What follows is a set of 9 arsenic-doped crystals that contain sulfur, with the distance to the site's neighbours and substitution energy of each worked out by calculation with PBE in Quantum ESPRESSO 7.5.

```
crystal   crystal structure                                                              defect  mean distance to neighbours (Å)  substitution energy (eV)
TiS2                      –                                   As-doped, sheet, cell of 36 atoms                            2.619                     2.037
Cd4Se3S               P-43m                                          As-doped, cell of 32 atoms                            2.621                     2.028
Zn3Se2S                P3m1                                          As-doped, cell of 24 atoms                            2.431                     1.888
PbS               rock salt                                          As-doped, cell of 32 atoms                            2.998                     1.692
CdHgS2                  R3m                                          As-doped, cell of 28 atoms                            2.596                     1.507
Cd3TeSeS                 Cm                                          As-doped, cell of 24 atoms                            2.626                     1.151
CrAgSeS                 R3m                                          As-doped, cell of 28 atoms                            2.573                     1.014
Sn5Se3S2               C2/m                                          As-doped, cell of 30 atoms                            2.909                     0.992
Al2CS                   R3m  As-doped, −2% biaxial strain in the (0001) plane, cell of 28 atoms                            2.361                     0.530
```

As far as this table goes, the substitution energy and the distance to the site's neighbours seem to be unrelated. Of all the crystals here, As-doped TiS2 has the highest substitution energy, at 2.037 eV, and As-doped Al2CS the lowest substitution energy, at 0.530 eV. All defects considered are neutral. Their energies are given for atoms swapped with the pure elements.